This table holds minimum direct gap, formation energy and volume per atom of 9 crystals of two elements, all worked out by calculation in SIESTA with vdW-DF-C09.

<table>
<tr><th>crystal</th><th>structure</th><th>minimum direct gap (eV)</th><th>formation energy (eV/atom)</th><th>volume per atom (Å³)</th></tr>
<tr><td>InF3</td><td>R-3c</td><td>3.769</td><td>-2.53</td><td>14.116</td></tr>
<tr><td>ZrO2</td><td>P2_1/c</td><td>3.683</td><td>-3.76</td><td>11.593</td></tr>
<tr><td>KH</td><td>rock salt</td><td>3.362</td><td>-0.39</td><td>22.024</td></tr>
<tr><td>CdP2</td><td>Pna2_1</td><td>1.788</td><td>-0.06</td><td>22.853</td></tr>
<tr><td>MoSe2</td><td>P6_3/mmc</td><td>1.441</td><td>-0.71</td><td>20.153</td></tr>
<tr><td>WO3</td><td>P6/mmm</td><td>1.260</td><td>-2.29</td><td>15.120</td></tr>
<tr><td>CdN2</td><td>Pna2_1</td><td>1.106</td><td>0.31</td><td>11.966</td></tr>
<tr><td>MoTe2</td><td>P6_3/mmc</td><td>1.020</td><td>-0.20</td><td>25.337</td></tr>
<tr><td>CdSb2</td><td>Pna2_1</td><td>0.657</td><td>0.16</td><td>35.058</td></tr>
</table>

As a rule, though with exceptions, a crystal with a larger minimum direct gap here has a lower formation energy. One exception: KH has a larger minimum direct gap than WO3, 3.362 eV against 1.260 eV, but a higher formation energy, -0.39 eV/atom against -2.29 eV/atom.